# Crystals that contain molybdenum compared by maximum zone-centre phonon frequency without LO shift, Young's modulus and mean nearest-neighbour distance

For 12 crystals that contain molybdenum, maximum zone-centre phonon frequency without LO shift, Young's modulus and mean nearest-neighbour distance were computed using PBEsol in the unnamed code, and the results are collected below.

```
crystal             max. phonon at Γ, no LO shift (cm⁻¹)  Young's modulus (GPa)  mean nearest-neighbour distance (Å)
WMo2N3 (C2/m)                                        632                  606.8                                2.155
CuIrWMo (Pmm2)                                       244                  320.4                                2.679
TaWMo2 (P2/m)                                        242                  321.0                                2.731
TiTaAl5Mo (P4/mmm)                                   337                  162.6                                2.753
AlMoC2 (P-6m2)                                       693                  241.9                                2.010
W3MoN4 (P-6m2)                                       586                  445.8                                2.170
TiVMoC2 (R3m)                                        691                  357.1                                2.073
PtIrWMo (Pmmm)                                       190                  487.4                                2.720
CuRuMo2 (Cmmm)                                       247                  294.9                                2.658
InMoO4 (Cmmm)                                        775                  211.6                                1.975
W2MoSi6 (C2/m)                                       445                  457.9                                2.591
TiNbMo2 (P2/m)                                       276                  157.5                                2.703
```

Of all entries, WMo2N3 has the highest Young's modulus (606.8 GPa) and TiNbMo2 the lowest (157.5 GPa). No clear relation between Young's modulus and maximum zone-centre phonon frequency without LO shift shows up in this table. Averaged over the 6 crystals that contain tungsten, the Young's modulus is 439.9 GPa, against 237.6 GPa for the rest.